Results for crystals of space group Pmm2 that contain oxygen: band gaps

This table collects 9 crystals of space group Pmm2 that contain oxygen. Their band gaps were calculated with SIESTA at the WC level. We started from structures that had been relaxed with r2SCAN. Keep in mind that the mean atomic mass comes from the chemical formula, not from the calculations.

| crystal | band gap (eV) | mean atomic mass (u) |
|---|---|---|
| LaNbPb2O6 | 1.790 | 74.22 |
| NbPb2SbO6 | 0.554 | 72.51 |
| NbPb2AsO6 | 0.000 | 67.82 |
| ScNbPb2O6 | 2.280 | 64.83 |
| NbAlPb2O6 | 1.567 | 63.03 |
| Ba3HfTi2O9 | 2.101 | 55.35 |
| Ba2ZrTiO6 | 2.292 | 50.97 |
| Na2TaNbO6 | 1.869 | 41.58 |
| Sr2ZrTiO6 | 2.402 | 41.03 |

Among the crystals in the table, Sr2ZrTiO6 has the largest band gap at 2.402 eV, and NbPb2AsO6 has the smallest at 0.000 eV. There is a general trend in the table for the mean atomic mass to be lower where the band gap is larger. One exception is LaNbPb2O6. Its band gap is larger than that of NbPb2AsO6 (1.790 eV against 0.000 eV), yet its mean atomic mass is higher (74.22 u against 67.82 u). ScNbPb2O6 and Ba2ZrTiO6 have nearly the same band gap (2.280 eV and 2.292 eV), but their mean atomic masses clearly differ: 64.83 u against 50.97 u. Grouping the rows helps here: the crystals that contain lead, 5 in all, have a mean band gap of 1.238 eV, and the others have a mean of 2.166 eV. Measured band gaps are usually larger than those calculated with WC.